## Crystals of 5 elements, density and band gap

Here are 10 crystals of 5 elements. Their density and band gap were calculated with PBEsol in Quantum ESPRESSO. The band gaps here are from PBEsol, which typically gives values smaller than measured.

```
crystal        structure  density (g/cm³)  band gap (eV)
SrCaZrMnO6          Pmmm              5.1           0.00
YAl3Ga3InN8           Pm              5.1           1.90
Ba4Y2ScInSe10         Cm              5.4           1.35
KLiTaNbO6          F-43m              5.6           1.90
K3TaNbSbO9          Amm2              5.8           2.34
NaSrNbBiO6         F-43m              5.9           0.00
BaSrHfTiO6         F-43m              6.9           2.51
Ba4Hf2TiSnO12     I4/mmm              7.6           3.01
SrHfNbPbO6         F-43m              8.2           0.00
Ti2CoCu2Pt2Ru       Pmmm             12.2           0.00
```

Averaged over the 3 crystals that contain titanium, the density is 8.9 g/cm³, against 5.9 g/cm³ for the rest. Here the density and the band gap look unrelated.